Band gaps in a set of crystals of space group Pmmm that contain oxygen

For 8 crystals of space group Pmmm that contain oxygen, the band gaps were obtained from PBEsol calculations carried out with GPAW, and the results are collected in the following table. Before the calculations, the structures were relaxed with PBE. The mean atomic mass is obtained from the formula, not from the computational results.

```
crystal    mean atomic mass (u)  band gap (eV)
ZrSi2PbO8                    40           0.00
TiGeO4                       31           1.25
V3WO8                        39           0.00
HfGeO4                       53           0.91
NbWO4                        57           0.00
ZrGeO4                       38           0.76
Hf2TiGeO8                    50           1.59
GeSn3O8                      46           0.39
```

Descending one group, as in TiGeO4 1.25 eV, ZrGeO4 0.76 eV, HfGeO4 0.91 eV, the band gap neither rises nor falls consistently. The band gap and the mean atomic mass show no evident connection across these crystals.